# Crystals of space group I4/mmm compared by volume per atom, maximum atomic spin moment and density

Calculations with PBEsol in VASP give the volume per atom, maximum atomic spin moment and density of 11 crystals of space group I4/mmm, collected in the table below. Unlike the other columns, the mean atomic mass needs no calculation, since the formula alone fixes it.

```
crystal      volume per atom (Å³)  max. spin moment of an atom (μB)  density (g/cm³)  mean atomic mass (u)
YAl8Fe4                     14.19                               1.4            4.753                    41
MnN                          8.53                               2.9            6.711                    34
CaEuBi                      31.86                               6.7            6.968                   134
Sm2TeO2                     19.76                               5.1            7.736                    92
CeRu2Si2                    16.56                               0.2            7.989                    80
SrMnPbBi                    28.53                               3.7            8.129                   140
Fe5Ni4                      10.79                               2.4            8.786                    57
Mn2CoNi12Pd                 10.91                               3.1            9.320                    61
Fe4Co5NiRu2                 11.02                               2.4            9.779                    65
Co2Ir                       11.69                               1.4           14.679                   103
Co2Ir2Ru                    12.54                               1.5           15.980                   121
```

Where the mean atomic mass is higher, the volume per atom is mostly larger too. The tendency has exceptions, among them Fe4Co5NiRu2 and YAl8Fe4. Although the mean atomic mass of Fe4Co5NiRu2 is higher, at 65 u against 41 u, its volume per atom is smaller: 11.02 Å³ against 14.19 Å³.